### Sommerfeld coefficient and quasiparticle mass enhancement of crystals that contain ruthenium from calculation

For 8 crystals that contain ruthenium I calculated the Sommerfeld coefficient and quasiparticle mass enhancement with PBEsol+DMFT, running the calculations in w2dynamics. The results are in the table that follows. The geometries were fixed in advance by a relaxation with PBEsol, and these calculations used them as they were. DMFT describes the paramagnet at 600 K. The mean atomic mass is given by the formula and does not depend on the calculations.

| crystal | structure | Sommerfeld coefficient γ (mJ/(K²·mol of atoms)) | mass enhancement | mean atomic mass (u) |
|---|---|---|---|---|
| RuSbO3 | R3c | 1.5 | 1.3 | 54.17 |
| Al4Co3Ni2Ru3 | P2/m | 3.7 | 1.5 | 58.78 |
| RuWN2 | P3m1 | 1.7 | 1.1 | 78.23 |
| Al2PtRu | P4/mmm | 0.4 | 1.1 | 87.53 |
| AgRu | CsCl type | 4.6 | 1.5 | 104.47 |
| AgRu | R-3m | 4.3 | 1.5 | 104.47 |
| RuSn | P6/mmm | 5.8 | 1.4 | 109.89 |
| PtRu | P4/mmm | 3.6 | 1.2 | 148.07 |

On the whole, the Sommerfeld coefficient is larger where the quasiparticle mass enhancement is larger, though not in every case. Al4Co3Ni2Ru3 and RuSn go against this: with 1.5 against 1.4, Al4Co3Ni2Ru3 has the larger quasiparticle mass enhancement, while its Sommerfeld coefficient (3.7 mJ/(K²·mol of atoms)) is smaller than that of RuSn (5.8 mJ/(K²·mol of atoms)).